# Computed formation energy and volume per atom across crystals of space group P-43m

Calculated values of formation energy and volume per atom are given for 7 crystals of space group P-43m. The calculations used PBE in VASP 6.6.1.

\begin{tabular}{lrr}
\hline
crystal & formation energy (eV/atom) & volume per atom (Å³) \\
\hline
Ta4Ge3C & 0.6665 & 21.493 \\
GaIn3Bi4 & 0.0126 & 38.505 \\
Mg4SnN4 & -0.2958 & 13.423 \\
Y4P2Te3 & -0.8152 & 37.042 \\
LiAg3Cl4 & -0.8163 & 25.866 \\
Mg3ZnSe4 & -1.1080 & 26.065 \\
MnInF4 & -2.0925 & 18.939 \\
\hline
\end{tabular}

No clear link between the formation energy and the volume per atom appears in these data.